### Table of effective electron mass, minimum direct gap and effective hole mass, crystals that contain bismuth

For 10 crystals that contain bismuth, the effective electron mass, minimum direct gap and effective hole mass were calculated with LAK in VASP. The values are given below. Geometries: relaxed earlier with PBEsol.

| crystal | structure | electron mass (mₑ) | minimum direct gap (eV) | hole mass (mₑ) |
|---|---|---|---|---|
| SrTiBi2O6 | R32 | 0.985 | 0.90 | 0.59 |
| AuBiO2 | P3m1 | 0.703 | 1.17 | 1.26 |
| Y2Ni2BiSb | R3m | 0.658 | 1.26 | 0.22 |
| NbBiO4 | Cmmm | 0.638 | 1.78 | 0.38 |
| Al4Bi2O9 | Pbam | 0.583 | 3.31 | 1.82 |
| LiBiO3 | R3c | 0.483 | 1.30 | 1.99 |
| GaBiO3 | P6_3/mmc | 0.339 | 2.43 | 1.26 |
| Ca3BiPO8 | R3m | 0.337 | 2.15 | 3.33 |
| Ga2InBiO6 | P-3m1 | 0.283 | 2.47 | 2.05 |
| BiSbTe2Se | Cm | 0.146 | 0.38 | 0.07 |

Minimum direct gap: maximum for Al4Bi2O9 (3.31 eV), minimum for BiSbTe2Se (0.38 eV). As a rule, the minimum direct gap rises with the effective hole mass in this table. An exception is Ca3BiPO8: its effective hole mass is larger than that of Al4Bi2O9 (3.33 mₑ against 1.82 mₑ), yet its minimum direct gap is smaller (2.15 eV against 3.31 eV).